Here we turn to 15 crystals that contain germanium. Their density and volume per atom, as calculated with PBE+D3 in SIESTA 5.4.2, are listed in the table that follows. The column for the mean atomic mass requires no calculation, as it is given by the formula of each crystal.

```
crystal          structure  density (g/cm³)  mean atomic mass (u)  volume per atom (Å³)
Ge3SnO8                 P2            6.240                 38.72                  10.3
GeSnSb4Te8              Cm            6.232                121.37                  32.3
SiGe2SnO8               P2            5.912                 35.00                   9.8
ZnGeN2              Pna2_1            5.885                 41.51                  11.7
GeO2                rutile            5.852                 34.88                   9.9
Zn4Si2GeSnN8            P1            5.556                 38.82                  11.6
Si2GeSnO8             Immm            5.393                 31.29                   9.6
ZnGeAs2              I-42d            5.173                 71.96                  23.1
SiGe5Sn2              Aem2            4.926                 78.58                  26.5
SiGe5Sn2              Fmm2            4.908                 78.58                  26.6
SiGe5Sn2              Ama2            4.900                 78.58                  26.6
ZnGeAsP         I2_12_12_1            4.633                 60.98                  21.9
GeSe2                 Ibam            4.438                 76.86                  28.8
SiGeAs2O              P2_1            4.257                 53.31                  20.8
CaMgGe        half-Heusler            2.972                 45.67                  25.5
```

The volume per atom is largest for GeSnSb4Te8, where it reaches 32.3 Å³, and smallest for Si2GeSnO8, where it comes to 9.6 Å³. On the whole, crystals with a larger volume per atom also tend to have a higher mean atomic mass, although the trend is not without exceptions. Looking closely, GeSe2 and SiGe5Sn2 (Aem2) do not fit the pattern. The volume per atom is 28.8 Å³ for GeSe2 and 26.5 Å³ for SiGe5Sn2 (Aem2), while the mean atomic mass is 76.86 u for GeSe2 and 78.58 u for SiGe5Sn2 (Aem2), so the mean atomic mass of GeSe2 is lower. The crystals CaMgGe and ZnGeAsP also go against the tendency. With 25.5 Å³ against 21.9 Å³, CaMgGe has the larger volume per atom of the two, but its mean atomic mass (45.67 u) is lower than the 60.98 u of ZnGeAsP. The 5 crystals that contain oxygen have a mean volume per atom of 12.1 Å³, while the remaining ones average 23.5 Å³.